The following table gives the band gap and maximum zone-centre phonon frequency without LO shift for 13 crystals of three elements. The values are results of r2SCAN calculations run in the unnamed code. The column for mean atomic mass requires no calculation, since it is determined by the chemical formula.

```
crystal   structure  band gap (eV)  max. phonon at Γ, no LO shift (cm⁻¹)  mean atomic mass (u)
LaLuF6         P2/m           7.10                                 455.7                    53
Sc2Si2O7       C2/m           4.95                                1160.2                    23
AlInO3          R32           3.25                                 693.0                    38
LiCoO2         R-3m           1.91                                 609.2                    24
B6Sb5P         P31m           0.94                                 687.7                    59
InAlSb2         R3m           0.86                                 310.1                    96
ZrHf3Se8       P2/m           0.34                                 260.9                   105
Ge2TeS       P4/mmm           0.00                                 112.0                    76
Cu2AgIr       I-4m2           0.00                                 216.0                   107
Al2CuRu      P4/mmm           0.00                                 420.7                    55
ZrVC2          R-3m           0.00                                 695.7                    42
Ta2NbC3       P-3m1           0.00                                 664.0                    82
Ga2CS      P6_3/mmc           0.00                                 499.8                    46
```

The highest maximum zone-centre phonon frequency without LO shift in the table belongs to Sc2Si2O7 (1160.2 cm⁻¹), whereas the lowest maximum zone-centre phonon frequency without LO shift is found for Ge2TeS (112.0 cm⁻¹). As a rule, though not without exceptions, a higher maximum zone-centre phonon frequency without LO shift is accompanied by a lower mean atomic mass.

Against this tendency, B6Sb5P has a higher maximum zone-centre phonon frequency without LO shift than Ga2CS (687.7 cm⁻¹ and 499.8 cm⁻¹) but a higher mean atomic mass (59 u and 46 u). Ta2NbC3 and LaLuF6 also depart from the tendency. The maximum zone-centre phonon frequency without LO shift of Ta2NbC3 is higher (664.0 cm⁻¹ compared with 455.7 cm⁻¹), but its mean atomic mass is higher, at 82 u against 53 u for LaLuF6. Separating out the 3 crystals that contain oxygen gives a mean maximum zone-centre phonon frequency without LO shift of 820.8 cm⁻¹ for this subset and 432.3 cm⁻¹ for the others.